# Longitudinal speed of sound, elastic constant C11 and mean nearest-neighbour distance of elemental crystals

The following table holds calculated longitudinal speed of sound, elastic constant C11 and mean nearest-neighbour distance for 8 elemental crystals. MACE was used with MACE-MPA-0 for all of them.

```
crystal,structure,longitudinal speed of sound (km/s),C11 (GPa),mean nearest-neighbour distance (Å)
Cr,bcc,7.231,462,2.481
Cu,hcp,4.680,200,2.570
Cu,fcc,4.681,158,2.574
Ru,hcp,7.284,676,2.666
Mo,bcc,6.670,516,2.729
Tc,fcc,5.847,366,2.749
La,fcc,2.688,37,3.734
Ac,fcc,2.667,54,3.997
```

The highest elastic constant C11 in the table belongs to Ru, at 676 GPa. The lowest belongs to La, at 37 GPa. The elastic constant C11 and the longitudinal speed of sound tend to rise together. There may be exceptions. An exception is Cu (hcp). Its elastic constant C11 of 200 GPa is higher than the 158 GPa of Cu (fcc). Its longitudinal speed of sound of 4.680 km/s is lower than the 4.681 km/s of Cu (fcc). Group the crystals by whether they have the fcc structure. There are 4 that do, with a mean elastic constant C11 of 154 GPa. The others have a mean elastic constant C11 of 464 GPa.